**Data for crystals that contain vanadium: densities of states near the Fermi level**

The table below lists the densities of states near the Fermi level of 7 crystals that contain vanadium, as calculated with PBE in SIESTA 5.4.2. Prior to these calculations, all structures were relaxed with PBEsol. The mean atomic mass is determined by the formula alone and does not come from the calculations.

| crystal | DOS within 0.2 eV of the Fermi level (states/eV per atom) | mean atomic mass (u) |
|---|---|---|
| TaVTe2 (R-3m) | 1.216 | 121.77 |
| VW2Si3Ge3 (Cm) | 0.323 | 80.09 |
| Hf2V2Si3Ge (Pm) | 0.672 | 76.97 |
| V2CrFe (P4/mmm) | 0.620 | 52.43 |
| V3Ni4Si (Pm) | 0.967 | 51.96 |
| ScVSi2Ge2 (Amm2) | 0.311 | 49.55 |
| Sr2VGaN4 (P4mm) | 0.088 | 43.99 |

For most entries, a higher density of states near the Fermi level is accompanied by a higher mean atomic mass. This does not hold for V3Ni4Si and VW2Si3Ge3. The density of states near the Fermi level of V3Ni4Si is higher (0.967 states/eV per atom against 0.323 states/eV per atom), but its mean atomic mass is lower (51.96 u against 80.09 u). In this set, the density of states near the Fermi level is highest for TaVTe2 and lowest for Sr2VGaN4, with values of 1.216 states/eV per atom and 0.088 states/eV per atom.